# Lattice parameter b and mean nearest-neighbour distance of crystals of space group Fddd that contain sulfur

For 11 crystals of space group Fddd that contain sulfur I calculated the lattice parameter b and mean nearest-neighbour distance with PBEsol, using VASP 6.6.1. The results are in the table below. I took the mean atomic mass straight from the formula, not from the calculations.

```
crystal	b (Å)	mean atomic mass (u)	mean nearest-neighbour distance (Å)
Cs2NaTaS4	14.057	74.75	2.65
Cs2TaAgS4	14.070	85.36	2.63
Rb2Pd3S4	10.720	68.72	2.59
Cs2LiVS4	13.634	56.49	2.52
Rb2LiVS4	13.043	44.63	2.48
K2VAgS4	12.834	45.66	2.47
K2LiVS4	12.613	33.04	2.45
AgAuS	9.988	112.30	2.41
Na2SO4	9.789	20.29	1.73
Ag2SO4	11.319	44.54	1.72
Li2SO4	9.231	15.71	1.63
```

Of all entries, Cs2TaAgS4 has the largest lattice parameter b, at 14.070 Å, and Li2SO4 has the smallest, at 9.231 Å. Sorting by mean nearest-neighbour distance puts the crystals roughly, but not exactly, in order of rising lattice parameter b. Rb2Pd3S4 does not fit the trend. Compared with K2VAgS4, its mean nearest-neighbour distance is larger (2.59 Å against 2.47 Å), while its lattice parameter b is smaller (10.720 Å against 12.834 Å). Averaged over the 3 crystals that contain caesium, the lattice parameter b is 13.920 Å, against 11.192 Å for the rest.